All values below come from PBE calculations in GPAW and give the minimum direct gap and mean nearest-neighbour distance of 11 films that contain gallium.

```
crystal,crystal structure,film,minimum direct gap (eV),mean nearest-neighbour distance (Å)
GaInSbAs(11-20),R3m,6.6 Å,0.49,2.5810
AlGa2SbAs2(010),Imm2,12.5 Å,0.73,2.5205
Ga4InAs5(100),Imm2,6.2 Å,0.65,2.5056
AlGaSbAs(11-20),P3m1,4.2 Å,1.66,2.4853
Ga3SbAs2(100),I-4m2,4.2 Å,0.97,2.4804
AlGa5As6(010),Cm,12.2 Å,1.04,2.4799
AlGa2As3(100),Imm2,6.1 Å,0.85,2.4795
GaCuTe2(11-20),R-3m,4.0 Å,1.53,2.4708
Al2Ga3As5(11-20),R3m,4.1 Å,1.82,2.4298
GaInS3(10-10),R32,3.7 Å,1.77,2.3936
LiGaSe2(11-20),–,"8 Å, Se at the surface",1.35,2.3877
```

Sorting by minimum direct gap roughly reverses the order by mean nearest-neighbour distance: the larger the minimum direct gap, the smaller the mean nearest-neighbour distance, on the whole. Compare AlGaSbAs(11-20) with AlGa2As3(100): the minimum direct gap of AlGaSbAs(11-20) is larger at 1.66 eV (against 0.85 eV), but its mean nearest-neighbour distance of 2.4853 Å is larger than the 2.4795 Å of AlGa2As3(100). Crystals that contain arsenic (8 in the table) average 1.03 eV in minimum direct gap, against 1.55 eV for the others.